## A table of maximum zone-centre phonon frequency without LO shift, minimum optical phonon frequency, volume per atom and minimum direct gap for crystals of space group R-3m

Below are 6 crystals of space group R-3m. For each one the table gives the maximum zone-centre phonon frequency without LO shift, minimum optical phonon frequency, volume per atom and minimum direct gap, as calculated with PBE in VASP.

| crystal | max. phonon at Γ, no LO shift (cm⁻¹) | min. optical phonon at Γ (cm⁻¹) | volume per atom (Å³) | minimum direct gap (eV) |
|---|---|---|---|---|
| RbLaS2 | 234.0 | 63.6 | 31.1 | 2.885 |
| NaBiS2 | 247.1 | 80.9 | 24.4 | 1.620 |
| LiAsO2 | 456.6 | −228.9 | 10.9 | 1.604 |
| LiTlF4 | 458.8 | −141.7 | 12.9 | 2.831 |
| KLi6BiO6 | 549.7 | 78.7 | 11.0 | 1.523 |
| LaCuO2 | 621.1 | 108.0 | 18.4 | 2.554 |

There is a general tendency for the volume per atom to be larger in crystals whose minimum direct gap is larger. Exceptions exist. For LiTlF4, the minimum direct gap is 2.831 eV and the volume per atom 12.9 Å³, for NaBiS2 they are 1.620 eV and 24.4 Å³, so the minimum direct gap of LiTlF4 is larger while its volume per atom is smaller. NaBiS2 and LiAsO2 have nearly the same minimum direct gap (1.620 eV and 1.604 eV), but their volume per atom differs clearly: 24.4 Å³ against 10.9 Å³. The table lists phonon frequencies. Those with a minus sign are imaginary, so a structure that has one is not stable in this form.